Computed maximum gap near the Fermi level and distance to the site's neighbours for point defects in crystals that contain sulfur

The table lists maximum gap near the Fermi level and distance to the site's neighbours for 8 point defects in crystals that contain sulfur, calculated with PBEsol in VASP 6.6.1.

```
crystal,crystal structure,defect,max. gap near the Fermi level (eV),mean distance to neighbours (Å)
Zn2CdS3,P3m1,"In-doped, cell of 36 atoms",1.043,2.54
Ag2S,Cmcm,"Zn-doped, cell of 24 atoms",0.283,2.35
CdS,wurtzite,25% Sb,0.359,2.80
Sc2SO2,P6_3/mmc,"Hf-doped, cell of 30 atoms",1.890,2.07
ZnIn4CdS8,I-4m2,"Sn-doped, cell of 28 atoms",0.711,2.65
BiSbTe2S,–,"7.14% As, sheet",0.712,2.71
Mg2SeS,P-4m2,"I-doped, cell of 32 atoms",2.449,2.95
Rb2SI3Br3,R3m,12.5% Sr,0.468,3.64
```

The largest maximum gap near the Fermi level in the table belongs to I-doped Mg2SeS (2.449 eV), the smallest to Zn-doped Ag2S (0.283 eV). No clear link between distance to the site's neighbours and maximum gap near the Fermi level appears in these data.